Below are the minimum direct gaps of 7 crystals of space group C2/m. We calculated them with LAK, using VASP 6.6.1. Structural relaxation was done first, with PBEsol, not with the method used for the values here. One column is different: the mean atomic mass is taken from the formula, not from the calculations.

```
crystal     mean atomic mass (u)  minimum direct gap (eV)
Al4GeO8                    23.73                      5.0
In4GeO8                    50.76                      2.1
Ga2InN3                    49.38                      1.4
Ga4GeO8                    36.89                      3.2
La3AgAu2O6                 84.54                      3.1
NaLa3Au2O6                 77.47                      3.2
Sc4AlN5                    27.68                      1.9
```

Knowing the minimum direct gap of a crystal here does not help to guess its mean atomic mass. Of all the crystals here, Al4GeO8 has the largest minimum direct gap: 5.0 eV. At the other end sits Ga2InN3, with 1.4 eV. The series Al4GeO8 5.0 eV, Ga4GeO8 3.2 eV, In4GeO8 2.1 eV changes one element at a time, down a single group. The minimum direct gap drops steadily along it.